Electronic permittivity, mean nearest-neighbour distance, formation energy and maximum zone-centre phonon frequency without LO shift for a set of crystals that contain tellurium

Listed below are 7 crystals that contain tellurium together with their electronic permittivity, mean nearest-neighbour distance, formation energy and maximum zone-centre phonon frequency without LO shift, as calculated in the unnamed code at the r2SCAN level.

| crystal | structure | electronic relative permittivity | mean nearest-neighbour distance (Å) | formation energy (eV/atom) | max. phonon at Γ, no LO shift (cm⁻¹) |
|---|---|---|---|---|---|
| TaCuAg2Te4 | P-42m | 7.01 | 2.64 | -0.2967 | 209.0 |
| Mg4TeSe3 | Pm-3m | 6.19 | 2.80 | -1.2967 | 271.6 |
| MgTe | NiAs type | 7.58 | 2.97 | -1.0028 | 307.4 |
| TeO2 | P2_12_12_1 | 4.57 | 1.87 | -1.0580 | 811.9 |
| TeSO6 | R-3 | 5.20 | 1.70 | -0.6156 | 827.7 |
| WTeO6 | R-3 | 5.32 | 1.90 | -1.6009 | 974.1 |
| Ga2Te5 | I4/m | 12.08 | 2.71 | -0.2989 | 233.0 |

The electronic permittivity ranges from 4.57 for TeO2 up to 12.08 for Ga2Te5. There is a tendency, rather than a strict rule, for a larger mean nearest-neighbour distance to accompany a higher electronic permittivity. One case running against this is Mg4TeSe3, whose mean nearest-neighbour distance (2.80 Å) exceeds that of TaCuAg2Te4 (2.64 Å) while its electronic permittivity (6.19) is lower than that of TaCuAg2Te4 (7.01). The mean electronic permittivity is 5.03 among the 3 crystals that contain oxygen and 8.21 among those that do not.